Minimum optical phonon frequency and lattice parameter b of crystals of space group Pbam

This table holds 6 crystals of space group Pbam. For each one it gives the minimum optical phonon frequency and lattice parameter b, as calculated with r2SCAN in the unnamed plane-wave code.

```
crystal  min. optical phonon at Γ (cm⁻¹)    b (Å)
Ca2SnO4                              107   9.7134
Mg2SnO4                              112   9.8284
Cd2SnO4                               77   9.9337
Pb3O4                                 32   9.9471
HfCd2O4                               63  10.1967
Nb2O5                                 40  12.3695
```

In most cases, a crystal with a higher minimum optical phonon frequency has a smaller lattice parameter b. This is a tendency, not a law. Compare Mg2SnO4 and Ca2SnO4: minimum optical phonon frequency 112 cm⁻¹ and 107 cm⁻¹, lattice parameter b 9.8284 Å and 9.7134 Å. Here the crystal with the higher minimum optical phonon frequency has the larger lattice parameter b, against the trend.